Phosphorus-doped crystals and their distance to the site's neighbours, change in volume per atom and substitution energy

We tabulate the distance to the site's neighbours, change in volume per atom and substitution energy for 9 phosphorus-doped crystals. Every entry was calculated. The method is PET-OMat-S, and the program is UPET 0.3.1.

| crystal | crystal structure | defect | mean distance to neighbours (Å) | change in volume (%) | substitution energy (eV) |
|---|---|---|---|---|---|
| PtTe | R-3m | P-doped, +1% biaxial strain in the (0001) plane, cell of 28 atoms | 2.2815 | 0.4 | 0.159 |
| Pb2TeS | R-3m | P-doped, cell of 28 atoms | 2.9569 | -0.5 | 1.502 |
| Co2B | I4/mcm | P-doped, cell of 24 atoms | 2.2130 | 3.0 | 0.015 |
| Si5Ge | Pmma | P-doped, cell of 48 atoms | 2.3885 | -0.3 | 0.141 |
| C | diamond | P-doped, cell of 54 atoms | 1.7009 | 2.4 | 2.632 |
| MgZnSe2 | P3m1 | P-doped, cell of 36 atoms | 2.4499 | -0.1 | 2.480 |
| Mg2SeS | C2/m | P-doped, −2.4% biaxial strain in the (11-20) plane, cell of 36 atoms | 2.5462 | 0.4 | 2.310 |
| MoSiC2 | P3m1 | P-doped, cell of 32 atoms | 2.3510 | 2.5 | -0.245 |
| Si7Ge5 | P3m1 | P-doped, cell of 36 atoms | 2.4009 | -0.3 | 0.274 |

P-doped Pb2TeS has the largest distance to the site's neighbours in the table, at 2.9569 Å. P-doped C has the smallest, at 1.7009 Å. Crystals with a larger change in volume per atom mostly have a smaller distance to the site's neighbours. This is a tendency, not a strict rule. Compare P-doped Mg2SeS with P-doped Si5Ge. The change in volume per atom is larger for P-doped Mg2SeS, at 0.4 % against -0.3 %. The distance to the site's neighbours of P-doped Mg2SeS, 2.5462 Å, is nevertheless larger than that of P-doped Si5Ge, 2.3885 Å.